## Calculated band gaps of crystals that contain hafnium

For 7 crystals that contain hafnium, the band gaps were computed with HSE03 using the unnamed code, and the results are collected in the following table. The crystal structures used here had previously been relaxed with r2SCAN. The mean atomic mass listed for each crystal is fixed by its formula rather than computed.

| crystal | structure | band gap (eV) | mean atomic mass (u) |
|---|---|---|---|
| HfTiTe4 | P-4m2 | 0.00 | 122.79 |
| HfFePd6 | P4/mmm | 0.00 | 109.11 |
| HfTiS4 | P-4m2 | 0.87 | 59.10 |
| HfTiSn2O6 | I4mm | 2.17 | 55.98 |
| HfTiGe2O6 | I4mm | 2.31 | 46.76 |
| BaNaHfBiO6 | F-43m | 2.88 | 64.38 |
| MgSc2HfO6 | P-3m1 | 4.46 | 38.87 |

Separating the 4 crystals that contain oxygen from the others gives mean band gaps of 2.96 eV and 0.29 eV, respectively. In general, the mean atomic mass is lower where the band gap is larger. A counterexample is BaNaHfBiO6, whose band gap (2.88 eV) is larger than that of HfTiSn2O6 (2.17 eV) but whose mean atomic mass (64.38 u) is higher than the value for HfTiSn2O6 (55.98 u).